Listed here are band gaps for 9 crystals that contain zinc. They were obtained from calculations with Quantum ESPRESSO at the PBEsol+D3(BJ) level. The input structures were relaxed with r2SCAN prior to this work. The mean atomic mass is not a calculated quantity. It follows directly from the chemical formula. Band gaps calculated with PBEsol+D3(BJ) tend to be smaller than measured band gaps.

| crystal | band gap (eV) | mean atomic mass (u) |
|---|---|---|
| ZnI2O6 (P2_1) | 3.3 | 46 |
| Mg3ZnO4 (Pmmm) | 3.0 | 25 |
| Mg3ZnTe4 (P-43m) | 1.8 | 81 |
| Mg2ZnCdO4 (R-3m) | 1.8 | 36 |
| Mg2Zn2CdTe5 (I-4m2) | 1.3 | 93 |
| MgZn3O4 (Pm) | 1.3 | 36 |
| Zn4TeSeS2 (P3m1) | 0.2 | 67 |
| ZnIn2SnSb4 (Amm2) | 0.0 | 113 |
| ZnIn2SnSb4 (I-42m) | 0.0 | 113 |

The band gap and the mean atomic mass broadly move in opposite directions: a larger band gap usually comes with a lower mean atomic mass. A counterexample is Mg3ZnTe4 against MgZn3O4: its band gap is larger (1.8 eV against 1.3 eV), but its mean atomic mass of 81 u is higher than the 36 u of MgZn3O4. The 4 crystals that contain oxygen have a mean band gap of 2.4 eV. For the others the mean is 0.7 eV.